Effective electron mass and effective hole mass of crystals that contain nitrogen

I ran PBE+D3(BJ) calculations in CP2K 2026.2 for 6 crystals that contain nitrogen. The table gives their effective electron mass and effective hole mass. I took structures that had already been relaxed with PBEsol. Unlike the other columns, the mean atomic mass is fixed by the formula.

| crystal | structure | electron mass (mₑ) | hole mass (mₑ) | mean atomic mass (u) |
|---|---|---|---|---|
| CsCNO | Pnma | 0.58 | 3.22 | 43.73 |
| Al3InB2N6 | P1 | 0.44 | 0.93 | 25.12 |
| SiGe5N8 | F-43m | 0.36 | 0.72 | 35.95 |
| Al3In2BN6 | P1 | 0.30 | 1.82 | 33.79 |
| Ge3Sn3N8 | R-3m | 0.13 | 0.72 | 49.01 |
| Ga2InN3 | R3 | 0.10 | 0.28 | 49.38 |

Crystals with a larger effective hole mass mostly have a larger effective electron mass as well. It is a tendency, not a strict rule. Al3In2BN6 and Al3InB2N6 go against this. Al3In2BN6 has the larger effective hole mass, 1.82 mₑ against 0.93 mₑ. Yet its effective electron mass is smaller, 0.30 mₑ against 0.44 mₑ. For effective hole mass, CsCNO is at the top with 3.22 mₑ. Ga2InN3 is at the bottom with 0.28 mₑ.